### Volume per atom, formation energy, bulk modulus and Young's modulus of crystals that contain aluminium

Each row is one of 13 crystals that contain aluminium. The columns give the volume per atom, formation energy, bulk modulus and Young's modulus. These were calculated in SevenNet with SevenNet-l3i5+D3(BJ).

| crystal | structure | volume per atom (Å³) | formation energy (eV/atom) | bulk modulus (GPa) | Young's modulus (GPa) |
|---|---|---|---|---|---|
| La2ScAlO6 | P4/mmm | 12.056 | -3.41 | 184.75 | 203.8 |
| Sc5Al3N8 | R-3m | 10.050 | -1.78 | 216.38 | 300.9 |
| LuAlGa2S6 | R3 | 19.032 | -1.12 | 87.10 | 74.6 |
| AlAgS2 | I-42d | 20.901 | -0.82 | 71.96 | 38.9 |
| AlGaB2N4 | Amm2 | 8.242 | -0.88 | 257.16 | 394.9 |
| Al2CO | F-43m | 11.428 | -1.15 | 151.40 | 165.4 |
| Al2GaIn3Sb6 | Cm | 31.774 | -0.05 | 44.31 | 38.3 |
| AlNO4 | I-4 | 11.126 | -1.07 | 50.12 | 58.6 |
| AlInCu2Te4 | I-4 | 28.274 | -0.23 | 54.42 | 51.4 |
| Al3In2As5 | C2 | 25.035 | -0.33 | 62.03 | 69.4 |
| AlGaAg2S4 | I-4 | 21.105 | -0.70 | 69.85 | 39.9 |
| Al3InO6 | Cm | 10.665 | -2.66 | 164.44 | 193.2 |
| ScAl3O6 | R3 | 9.277 | -3.19 | 219.24 | 297.0 |

The volume per atom ranges from 8.242 Å³ for AlGaB2N4 to 31.774 Å³ for Al2GaIn3Sb6. The volume per atom and the Young's modulus tend to move in opposite directions. A larger volume per atom mostly goes with a lower Young's modulus. One exception is La2ScAlO6. It has a larger volume per atom than AlNO4 (12.056 Å³ against 11.126 Å³), but a higher Young's modulus (203.8 GPa against 58.6 GPa). The mean volume per atom is 23.937 Å³ for the crystals that contain indium. There are 4 of them. The mean for all other crystals is 13.691 Å³.